Comparing density of states near the Fermi level, mean nearest-neighbour distance and density across crystals that contain titanium

To get a feel for how such data can be read, we start from a table of 8 crystals that contain titanium. Their density of states near the Fermi level, mean nearest-neighbour distance and density were calculated with vdW-DF-C09 in SIESTA 5.4.2. One column needs no calculation at all: the mean atomic mass comes straight from the formula of each crystal.

```
crystal,DOS within 0.2 eV of the Fermi level (states/eV per atom),mean nearest-neighbour distance (Å),density (g/cm³),mean atomic mass (u)
TiNbPb2O6 (P4/mmm),0.242,2.14,8.47,65.12
ZrTiC2 (Pmmn),0.150,2.21,5.91,40.78
TiAlNi2 (Heusler),0.854,2.53,6.37,48.06
Ti3Fe3Sn2 (P-6m2),1.120,2.63,7.33,68.57
Ti2Ga (P6_3/mmc),1.158,2.63,5.81,55.15
ZrTiGe2 (Pmn2_1),0.284,2.64,6.85,71.09
Ti5Ir3 (P4/mmm),0.665,2.67,11.35,102.00
TiAg (P4/nmm),0.469,2.83,7.73,77.87
```

There is a clear trend between the density and the mean atomic mass. On the whole, the crystals with a higher density also show a higher mean atomic mass. An exception can be found in TiNbPb2O6 and ZrTiGe2. With 8.47 g/cm³, TiNbPb2O6 has a higher density than ZrTiGe2 with 6.85 g/cm³, yet its mean atomic mass (65.12 u) is lower than the mean atomic mass of ZrTiGe2 (71.09 u). Why is ZrTiGe2 less dense than TiNbPb2O6 even though its atoms are heavier? Density is the mean atomic mass divided by the volume per atom, and each atom of ZrTiGe2 occupies 17.237 Å³, against 12.764 Å³ in TiNbPb2O6. The larger volume per atom accounts for the lower density.